**Calculated band gaps across crystals of space group R-3**

Here are 9 crystals of space group R-3 with their band gaps. None of these numbers were measured. They come from RPBE calculations run in SIESTA. These calculations start from structures that were already relaxed with PBE. The mean atomic mass is not a calculated result. It follows directly from each formula. Not every crystal here may be possible to make. Calculations of this kind cannot settle that, and some of these crystals exist only on paper.

| crystal | band gap (eV) | mean atomic mass (u) |
|---|---|---|
| Li16Ta2N8O | 3.5 | 22.26 |
| FeNiC2O6 | 0.0 | 23.46 |
| MgTiO3 | 3.6 | 24.03 |
| FeNiSi2O6 | 0.0 | 26.67 |
| LiNbO3 | 3.9 | 29.57 |
| MnCrO3 | 0.0 | 30.99 |
| CrFeO3 | 0.2 | 31.17 |
| FeNiGe2O6 | 0.0 | 35.58 |
| Ga2O3 | 2.5 | 37.49 |

There is no obvious pattern between the mean atomic mass and the band gap in these data. Group the crystals by whether they contain iron. The 4 that do have a mean band gap of 0.1 eV. The others have 2.7 eV.